# Values of volume per atom and density in a set of crystals that contain oxygen

We calculated the volume per atom and density of 20 crystals that contain oxygen with PBE+D3, using SIESTA, and list them in the following table.

| crystal | structure | volume per atom (Å³) | density (g/cm³) |
|---|---|---|---|
| Li2O | antifluorite | 8.103 | 2.041 |
| NaHO | Pbcm | 9.548 | 2.319 |
| Si2GeSnO8 | Immm | 9.635 | 5.393 |
| ZnO | rock salt | 9.867 | 6.848 |
| GeO2 | rutile | 9.896 | 5.852 |
| MgZn2CdO4 | P4mm | 10.913 | 6.305 |
| LiInO2 | I4_1/amd | 11.228 | 5.685 |
| Sr2H3NO6 | P-62m | 11.308 | 3.527 |
| GeSnO4 | P-42_1m | 11.336 | 6.234 |
| InCuP2O6 | C2 | 12.044 | 4.636 |
| MgZn2O3 | Cm | 12.159 | 4.622 |
| MgZnO2 | I-42d | 12.192 | 4.143 |
| SnO2 | rutile | 12.688 | 6.574 |
| SnO2 | P4_2/mnm | 12.845 | 6.494 |
| LuInO3 | Pnma | 13.072 | 8.582 |
| ZnPO3 | R3 | 13.744 | 3.488 |
| CaSb2O6 | P-31m | 14.095 | 4.969 |
| InAgO2 | R-3m | 15.357 | 6.885 |
| RbNaO2 | Pmmn | 17.696 | 3.295 |
| Ge2As2O | Cmc2_1 | 21.605 | 4.782 |

The volume per atom is largest for Ge2As2O, at 21.605 Å³, and smallest for Li2O, at 8.103 Å³. No clear trend connects density with volume per atom in this set. In g/cm³, density is 1.6605 times the mean atomic mass in u divided by the volume per atom in Å³. ZnO and InAgO2 nearly match in density (6.848 g/cm³, 6.885 g/cm³) but not in volume per atom (9.867 Å³, 15.357 Å³).